## Crystals of space group P4/mmm compared by density of states near the Fermi level, c-axis phonon-limited resistivity at 300 K, electron mean free path at 300 K and longitudinal speed of sound

Below are the density of states near the Fermi level, c-axis phonon-limited resistivity at 300 K, electron mean free path at 300 K and longitudinal speed of sound of 11 crystals of space group P4/mmm. The values are results of PBEsol calculations carried out with the unnamed plane-wave code. Not all of these crystals are necessarily possible to make, and this is not shown by calculations of this kind. Some exist only on paper.

| crystal | DOS within 0.2 eV of the Fermi level (states/eV per atom) | c-axis phonon-limited resistivity at 300 K (μΩ cm) | electron mean free path at 300 K (nm) | longitudinal speed of sound (km/s) |
|---|---|---|---|---|
| Y2Sc2O | 1.08 | 41 | 3 | 5.5 |
| Ta3Nb | 1.39 | 14 | 3 | 4.4 |
| Ti2NiW | 0.91 | 31 | 4 | 5.2 |
| KSrTi2O6 | 0.45 | 53 | 4 | 8.4 |
| TiTaCN | 0.34 | 15 | 5 | 7.6 |
| HfTa3C4 | 0.31 | 17 | 5 | 6.6 |
| NiW | 0.92 | 21 | 6 | 5.3 |
| NbGaCo2 | 0.71 | 14 | 7 | 6.0 |
| Ti2CN | 0.31 | 13 | 7 | 10.4 |
| TiAl6W | 0.35 | 53 | 8 | 7.0 |
| VWSi2Ge2 | 0.32 | 46 | 11 | 6.7 |

- Of all crystals in the table, Ti2CN has the highest longitudinal speed of sound, at 10.4 km/s. Ta3Nb has the lowest, at 4.4 km/s.
- For most crystals in the table, a higher density of states near the Fermi level corresponds to a lower longitudinal speed of sound.
- This does not hold for KSrTi2O6 and HfTa3C4: KSrTi2O6 has the higher density of states near the Fermi level of the two, 0.45 states/eV per atom compared with 0.31 states/eV per atom, while its longitudinal speed of sound of 8.4 km/s is higher than the 6.6 km/s of HfTa3C4.
- Separating the 3 crystals that contain carbon from the others gives mean longitudinal speeds of sound of 8.2 km/s and 6.1 km/s, respectively.